Here you'll find 6 point defects in crystals that contain aluminium. For each, the maximum atomic spin moment and gap between filled and empty levels were calculated with r2SCAN+D3(BJ)-ATM in the unnamed plane-wave code. For the structures, we relied on a prior relaxation with PBEsol.

| crystal | crystal structure | defect | max. spin moment of an atom (μB) | gap between filled and empty levels (eV) |
|---|---|---|---|---|
| TaNbAl2O8 | Cm | Ge-doped, cell of 36 atoms | 0.199 | 0.191 |
| Al4GaAsP4 | R3m | Ga-on-As antisite, cell of 70 atoms | 0.216 | 0.347 |
| AlGaS3 | R3c | Ga vacancy, cell of 39 atoms | 0.210 | 0.000 |
| AlAsN2O | Cc | Hg-doped, cell of 30 atoms | 0.299 | 0.463 |
| AlGa3O6 | Cm | Ga vacancy (site 1 of 3), cell of 29 atoms | 0.533 | 0.000 |
| AlGa3SbAs2P | Cm | P interstitial, cell of 33 atoms | 0.216 | 0.462 |

Knowing the maximum atomic spin moment of a crystal here doesn't tell you much about its gap between filled and empty levels. The maximum atomic spin moment ranges from 0.199 μB for Ge-doped TaNbAl2O8 up to 0.533 μB for the Ga vacancy in AlGa3O6. On average, the maximum atomic spin moment is 0.344 μB for the 3 crystals that contain oxygen and 0.214 μB for the rest.